The table lists the calculated Debye temperature and band gap of 15 crystals with the cubic perovskite structure, obtained with LDA in VASP.

```
crystal  elastic Debye temperature (K)  band gap (eV)
NaMoS3                             370          0.000
NaMoO3                             690          0.000
RbAgF3                             276          0.000
PbGeO3                             523          0.000
BaVO3                              640          0.000
TiSnO3                             587          0.898
TaAgO3                             461          1.570
ZrSnO3                             498          1.692
SrTiO3                             711          1.800
TiGeO3                             642          2.033
KTaO3                              617          2.067
NaTaO3                             599          2.214
LiTaO3                             598          2.261
PbZrO3                             446          2.341
BaZrO3                             549          3.116
```

No clear relation between Debye temperature and band gap appears in these data. The band gap drops at each step along LiTaO3 2.261 eV, NaTaO3 2.214 eV, KTaO3 2.067 eV, in which one element moves down its group. The 3 crystals that contain zirconium have a mean band gap of 2.383 eV, the others one of 1.070 eV.